This table collects 13 single layers that contain sulfur together with their ionisation energy and band gap. The values come from calculations with HSE06@PBE, run in GPAW. Keep in mind that the structures were first relaxed with rev-vdW-DF2, and only then were the values calculated with another method.

```
crystal,ionisation energy (eV),band gap (eV)
ZrSeS,6.32,1.618
PtSnSe2S2,5.96,1.445
Ge4Se3S,4.76,1.670
PtS2,6.99,2.658
Ge6Sn2Se5S3,4.92,1.522
Ge2Sb2S5,5.72,0.970
WS2,5.88,2.425
GaSBr,6.96,2.272
GePbS3,6.45,3.092
SnSO4,8.98,5.611
Pb3SO6,6.75,3.740
MoS2,6.12,2.411
CdSnP2S6,6.07,2.623
```

There is a tendency here: a higher ionisation energy usually goes along with a larger band gap. Here is one case that does not fit: the ionisation energy is 6.32 eV for ZrSeS and 5.88 eV for WS2, while the band gap is 1.618 eV for ZrSeS and 2.425 eV for WS2, so ZrSeS has the smaller band gap of the two. The crystals that contain selenium, 4 in all, have a mean band gap of 1.564 eV, while the other crystals have a mean of 2.867 eV. The band gap runs from 0.970 eV for Ge2Sb2S5 up to 5.611 eV for SnSO4.